# Band gaps of crystals of space group P6_3mc

For this exercise I calculated the band gaps of 9 crystals of space group P6_3mc with HSE06@PBE, running GPAW, and collected the results in the table below. For the structures themselves I relied on a prior relaxation with r2SCAN. Unlike the other columns, the mean atomic mass needs no calculation beyond the formula.

```
crystal,band gap (eV),mean atomic mass (u)
CaHgSO,1.769,72
HfSiO4,6.397,45
Si2GeC3,2.637,27
MgZn4O5,2.885,37
LiSnN,1.357,47
ZnSe,2.329,72
AlB3N4,6.395,14
NaSnN,1.662,52
ZnO,2.507,41
```

Crystals with a higher mean atomic mass mostly have a smaller band gap. Not every pair fits. The band gap of HfSiO4 is larger than that of Si2GeC3 (6.397 eV against 2.637 eV), although the mean atomic mass of HfSiO4 is higher (45 u against 27 u). I also find an exception in ZnSe and LiSnN. With a higher mean atomic mass than LiSnN (72 u versus 47 u), ZnSe still has a larger band gap, 2.329 eV versus 1.357 eV. Of all entries, HfSiO4 has the largest band gap, at 6.397 eV, and LiSnN the smallest, at 1.357 eV.